Change in volume per atom and distance to the site's neighbours across point defects in crystals that contain silicon

The change in volume per atom and distance to the site's neighbours of 8 point defects in crystals that contain silicon were calculated with LDA in VASP and are gathered in the table that follows.

<table>
<tr><th>crystal</th><th>crystal structure</th><th>defect</th><th>change in volume (%)</th><th>mean distance to neighbours (Å)</th></tr>
<tr><td>TaSiC2</td><td>P3m1</td><td>Ga-doped, cell of 36 atoms</td><td>1.0</td><td>2.0448</td></tr>
<tr><td>CuSiO3</td><td>Pmma</td><td>25% Sn</td><td>1.1</td><td>1.9387</td></tr>
<tr><td>TaSi3Ge4</td><td>P-43m</td><td>16.7% Al</td><td>0.7</td><td>2.4674</td></tr>
<tr><td>Si3Sn</td><td>P-4m2</td><td>25% In</td><td>-0.2</td><td>2.5288</td></tr>
<tr><td>PtSi</td><td>Pnma</td><td>6.25% Zn</td><td>0.0</td><td>2.6418</td></tr>
<tr><td>PdPt3Si2Ge2</td><td>Pm</td><td>12.5% Al</td><td>-0.4</td><td>2.6378</td></tr>
<tr><td>HfSiS</td><td>P4/nmm</td><td>Pb-doped, −1% biaxial strain in the (001) plane, cell of 24 atoms</td><td>2.6</td><td>2.8336</td></tr>
<tr><td>Fe5SiB2</td><td>I4/mcm</td><td>5% Mn</td><td>0.0</td><td>2.1572</td></tr>
</table>

Within this table there is no discernible connection between the distance to the site's neighbours and the change in volume per atom. Of the crystals in the table, Pb-doped HfSiS has the largest change in volume per atom, at 2.6 %, and PdPt3Si2Ge2 with 12.5% Al has the smallest, at -0.4 %.